### Calculated surface energy and band gap for films that contain indium

Listed below are the surface energy and band gap of 15 films that contain indium. All values were calculated with PBE using Quantum ESPRESSO.

| crystal | crystal structure | film | surface energy (J/m²) | band gap (eV) |
|---|---|---|---|---|
| Al4InAs2P3(11-20) | R3m | 4.0 Å | 0.579 | 2.075 |
| Sc4InN5(100) | I4/m | 14.4 Å | 1.459 | 1.142 |
| Ga3In2P5(100) | Imm2 | 6.0 Å | 0.694 | 0.698 |
| In2AsP(110) | I-42d | 6.4 Å | 0.548 | 0.634 |
| Ga2In3As5(100) | I-4m2 | 6.4 Å | 0.516 | 0.376 |
| Sr2InSbN4(100) | C2/m | 5.8 Å | 1.603 | 0.000 |
| La2InCu2(101) | P4/mbm | 7.1 Å | 0.965 | 0.000 |
| GaInP2(11-20) | R-3m | 3.8 Å | 0.374 | 0.000 |
| In3AsP2(110) | P4mm | 11.3 Å | 0.292 | 0.000 |
| In2Ni3Sb2(001) | C2/m | 15.4 Å | 0.829 | 0.000 |
| In2TeSe(110) | P4/mmm | 12.2 Å | 0.132 | 0.000 |
| Sc3In2N5(100) | C2/m | 14.0 Å | 2.138 | 0.000 |
| AlIn2SbP2(100) | I4mm | 5.6 Å | 0.433 | 0.000 |
| InAg3(100) | C2/m | 5.0 Å | 0.589 | 0.000 |
| GaInN2(10-10) | R-3m | 4.6 Å | 1.240 | 0.000 |

No systematic connection between the surface energy and the band gap can be made out from the values listed.